## Films with (100) faces: work function and density of states near the Fermi level

The table below lists the work function and density of states near the Fermi level of 14 films with (100) faces, as calculated with PBE in CP2K 2026.2. The structures on which these results rest had been relaxed with PBEsol beforehand.

\begin{tabular}{lrrrr}
\hline
crystal & crystal structure & film & work function (eV) & DOS within 0.2 eV of the Fermi level (states/eV per atom) \\
\hline
Al4CuAu(100) & I422 & 9.2 Å & 4.164 & 0.291 \\
Ni2SiGe(100) & P2\_1 & 9.2 Å & 4.646 & 0.379 \\
Hf4TiC5(100) & C2/m & 9.3 Å & 3.776 & 0.500 \\
Al3NiRu(100) & I4mm & 7.6 Å & 4.206 & 0.506 \\
NiPtGe(100) & Pmmn & 9.8 Å & 4.760 & 0.557 \\
TiRuMo2N2(100) & Imm2 & 8.3 Å & 4.022 & 0.577 \\
TiGa3(100) & – & 8 Å, Ga at the surface & 4.338 & 0.723 \\
Ti2N(100) & rutile & 12.3 Å & 2.955 & 0.859 \\
ZrHfN(100) & Pmn2\_1 & 4.9 Å & 3.418 & 0.899 \\
RhO2(100) & rutile & 6.7 Å & 6.375 & 0.915 \\
CoWSi(100) & Pnma & 9.0 Å & 4.822 & 0.930 \\
Ta3Ga2(100) & P4/mbm & 3.4 Å & 4.542 & 0.959 \\
TaW(100) & Cmmm & 11.2 Å & 3.995 & 1.087 \\
PtRu3(100) & Imm2 & 6.8 Å & 4.825 & 1.324 \\
\hline
\end{tabular}

No consistent connection between the density of states near the Fermi level and the work function can be discerned in these data. Averaged over the 3 crystals that contain nickel, the density of states near the Fermi level is 0.481 states/eV per atom. For the remaining crystals the mean is 0.824 states/eV per atom.